**Calculated maximum atomic spin moment and maximum gap near the Fermi level of point defects in crystals that contain silicon**

This table holds the maximum atomic spin moment and maximum gap near the Fermi level for 15 point defects in crystals that contain silicon. None of it is measured: the numbers were computed with PBE+D3(BJ), using CP2K 2026.2. The atomic positions and cell shapes used here were obtained earlier with PBE.

| crystal | crystal structure | defect | max. spin moment of an atom (μB) | max. gap near the Fermi level (eV) |
|---|---|---|---|---|
| Si2N2O | Cmc2_1 | B-doped, cell of 30 atoms | 0.329 | 5.35 |
| SiO2 | I-42d | middle pair of N dopants, cell of 24 atoms | 0.914 | 5.01 |
| Si2GeO6 | C2 | 25% Al | 0.274 | 4.12 |
| Si3N4 | P6_3/m | Si vacancy, cell of 27 atoms | 0.995 | 3.17 |
| Mg4Si3SnN8 | C2 | Mg-on-Si antisite (site 2 of 2), cell of 32 atoms | 0.409 | 2.58 |
| Al2SiO5 | Pnnm | Sn-doped, cell of 32 atoms | 0.706 | 2.45 |
| SiGeO4 | C222_1 | Si vacancy, cell of 23 atoms | 0.971 | 2.11 |
| Si3Ge3N8 | R3 | N vacancy (next to 3 Si), cell of 27 atoms | 0.256 | 1.65 |
| Si2GeN4 | P2_1/m | S-doped, cell of 28 atoms | 0.361 | 1.57 |
| ZnSiO3 | R32 | Sb-doped, cell of 40 atoms | 0.479 | 1.35 |
| Si5GeN8 | Pm | N vacancy (site 1 of 8), cell of 27 atoms | 0.535 | 1.32 |
| SiC | wurtzite | C vacancy, cell of 35 atoms | 0.512 | 1.19 |
| Si4GeC5 | Cm | C vacancy (site 3 of 5), cell of 29 atoms | 0.361 | 1.18 |
| SiGe5N8 | Pm | N vacancy (site 1 of 8), cell of 27 atoms | 0.319 | 1.08 |
| K2CdSiSe4 | I-4 | Bi-doped, cell of 32 atoms | 0.860 | 0.70 |

Knowing the maximum atomic spin moment of a crystal here does not tell you much about its maximum gap near the Fermi level. No crystal in the table has a maximum gap near the Fermi level above that of B-doped Si2N2O (5.35 eV) or below that of Bi-doped K2CdSiSe4 (0.70 eV).